# Poisson's ratio, elastic constant C12 and minimum direct gap for a set of crystals that contain titanium

The table below lists the Poisson's ratio, elastic constant C12 and minimum direct gap of 8 crystals that contain titanium, all calculated with PBEsol in the unnamed code.

```json
[
  {"crystal": "TiZnN2", "structure": "P3m1", "Poisson's ratio": 0.38, "C12 (GPa)": 215.5, "minimum direct gap (eV)": 1.38},
  {"crystal": "HfTiPb2O6", "structure": "P4mm", "Poisson's ratio": 0.32, "C12 (GPa)": 87.0, "minimum direct gap (eV)": 2.76},
  {"crystal": "TiSiO4", "structure": "I-4m2", "Poisson's ratio": 0.31, "C12 (GPa)": 128.2, "minimum direct gap (eV)": 2.43},
  {"crystal": "Ti2Si3C5", "structure": "P3m1", "Poisson's ratio": 0.30, "C12 (GPa)": 110.1, "minimum direct gap (eV)": 1.20},
  {"crystal": "NaLaTi2O6", "structure": "P4/mmm", "Poisson's ratio": 0.28, "C12 (GPa)": 92.9, "minimum direct gap (eV)": 2.16},
  {"crystal": "BaTiO3", "structure": "P6_3/mmc", "Poisson's ratio": 0.28, "C12 (GPa)": 94.3, "minimum direct gap (eV)": 1.84},
  {"crystal": "BaSr2Ti3O9", "structure": "P-3m1", "Poisson's ratio": 0.24, "C12 (GPa)": 106.3, "minimum direct gap (eV)": 2.07},
  {"crystal": "Ba2TiSiO6", "structure": "Fm-3m", "Poisson's ratio": 0.23, "C12 (GPa)": 136.7, "minimum direct gap (eV)": 2.36}
]
```

There is no obvious connection between the elastic constant C12 and the Poisson's ratio across these crystals. The Poisson's ratio spans from 0.23 for Ba2TiSiO6 up to 0.38 for TiZnN2. The 3 crystals that contain barium have a mean Poisson's ratio of 0.25, against 0.32 for the rest.